**Crystals of space group Pnc2 that contain oxygen: volume per atom and density**

For 9 crystals of space group Pnc2 that contain oxygen I computed the volume per atom and density with MACE-MPA-0 in MACE, and the results are collected in the table below. The mean atomic mass column comes straight from the chemical formula rather than from the calculations.

| crystal | volume per atom (Å³) | density (g/cm³) | mean atomic mass (u) |
|---|---|---|---|
| LuTaO4 | 12.7 | 9.13 | 69.99 |
| HfSnO4 | 12.4 | 8.09 | 60.20 |
| ScTaO4 | 12.0 | 6.71 | 48.32 |
| GeSnO4 | 10.9 | 6.46 | 42.56 |
| SnSiO4 | 10.2 | 5.73 | 35.13 |
| Sc2TaNbO8 | 11.9 | 5.72 | 40.98 |
| TiGeO4 | 10.0 | 5.09 | 30.75 |
| NbAlO4 | 10.5 | 4.84 | 30.65 |
| Y4S3O3 | 20.8 | 3.98 | 49.98 |

As a rough rule in this table, the mean atomic mass is higher for crystals whose volume per atom is larger, although not every pair follows it. This does not hold for Sc2TaNbO8 and GeSnO4: the volume per atom of Sc2TaNbO8 is larger (11.9 Å³ compared with 10.9 Å³), but its mean atomic mass is lower, 40.98 u against 42.56 u. Of all the entries, Y4S3O3 shows the largest volume per atom (20.8 Å³) and TiGeO4 the smallest (10.0 Å³).